Calculations with PBEsol, run in GPAW 26.7.0, provide the net spin moments per atom of the 17 crystals that contain rhenium below. The mean atomic mass listed here derives from the formula and needs no calculation.

```
crystal             net moment per atom (μB)  mean atomic mass (u)
Mg4ReN4 (P-43m)                        0.209                  37.7
CaReF6 (R-3m)                          0.375                  42.5
SrReF6 (R-3m)                          0.375                  48.5
Na2ReCl6 (Fm-3m)                       0.333                  49.4
K2ReCl6 (Fm-3m)                        0.333                  53.0
BaReF6 (R-3m)                          0.375                  54.7
MnAl2ReSi2 (P-4m2)                     0.418                  58.5
Ba2ReGeO6 (P-3m1)                      0.267                  62.9
Cd2Re2O7 (Fd-3m)                       0.080                  64.5
MnAl2ReGe2 (P-4m2)                     0.449                  73.4
FeNi5PdRe (P4/mmm)                     0.574                  80.2
MnReGe2 (P2_1)                         0.448                  96.6
Ru2ReSi (Heusler)                      0.265                 104.1
MnAl2RePb2 (P-4m2)                     0.459                 118.3
MnReSb8 (P1)                           0.150                 121.5
MnCd2Re5Ge4 (Cmmm)                     0.234                 125.1
Fe3Pt2Re3 (Amm2)                       0.419                 139.5
```

At 0.574 μB, the net spin moment per atom of FeNi5PdRe is the largest in the table. The smallest net spin moment per atom belongs to Cd2Re2O7, with 0.080 μB. Knowing the net spin moment per atom of a crystal here says little about its mean atomic mass. The 3 crystals that contain aluminium have a mean net spin moment per atom of 0.442 μB, the others a mean of 0.317 μB.